Calculated mean nearest-neighbour distance, effective electron mass and band gap across crystals of space group C2

For 6 crystals of space group C2, the mean nearest-neighbour distance, effective electron mass and band gap listed here were calculated with AM05, using SIESTA 5.4.2.

```
crystal      mean nearest-neighbour distance (Å)  electron mass (mₑ)  band gap (eV)
Si2SnO6                                     1.67               0.713           3.20
Ga3In5Se8                                   2.66               0.330           0.55
YHf2InO7                                    2.00               0.614           3.47
KNa2Ti2AgO6                                 2.05               0.648           1.96
Ga3In5S8                                    2.55               0.324           0.44
V2ZnCdO7                                    1.79               1.770           2.40
```

As a rule, the mean nearest-neighbour distance tends to be smaller where the effective electron mass is larger. For Ga3In5Se8, the effective electron mass of 0.330 mₑ exceeds the 0.324 mₑ of Ga3In5S8, yet its mean nearest-neighbour distance is larger, 2.66 Å against 2.55 Å, contrary to the trend.